## Calculated density and mean nearest-neighbour distance of crystals of four elements

We calculated the density and mean nearest-neighbour distance for 11 crystals of four elements using PBE in VASP, and the results are gathered in the table. No calculation is behind the mean atomic mass. It is fixed by the composition given in the formula.

\begin{tabular}{lrrrr}
\hline
crystal & structure & density (g/cm³) & mean nearest-neighbour distance (Å) & mean atomic mass (u) \\
\hline
CsScTeSe & Fmmm & 4.11 & 2.94 & 96 \\
Al2Ga3In3As8 & P3m1 & 4.84 & 2.53 & 75 \\
TaSi5SnC5 & P3 & 5.57 & 2.00 & 42 \\
HfSi2SnO8 & Cmm2 & 6.50 & 1.85 & 40 \\
BaNi2GeSn & I4mm & 6.62 & 2.63 & 89 \\
MnBiSO2 & P4mm & 6.64 & 2.15 & 66 \\
Co2WTeO8 & P2 & 6.88 & 1.93 & 46 \\
ZnCdCu2O4 & P4/mmm & 6.99 & 2.22 & 46 \\
ZrHfMo2Si4 & Pmm2 & 7.17 & 2.61 & 72 \\
LiNd2AgSb4 & P-4m2 & 7.18 & 3.01 & 111 \\
Ta2Nb2CN3 & P-6m2 & 11.26 & 2.21 & 75 \\
\hline
\end{tabular}

At 3.01 Å, LiNd2AgSb4 tops the table in mean nearest-neighbour distance, while HfSi2SnO8 sits at the bottom with 1.85 Å. The mean nearest-neighbour distance mostly follows the mean atomic mass. Crystals whose mean atomic mass is higher generally show a larger mean nearest-neighbour distance. There are exceptions, MnBiSO2 among them. Its mean atomic mass (66 u) is higher than that of ZnCdCu2O4 (46 u), while its mean nearest-neighbour distance (2.15 Å) is smaller than that of ZnCdCu2O4 (2.22 Å).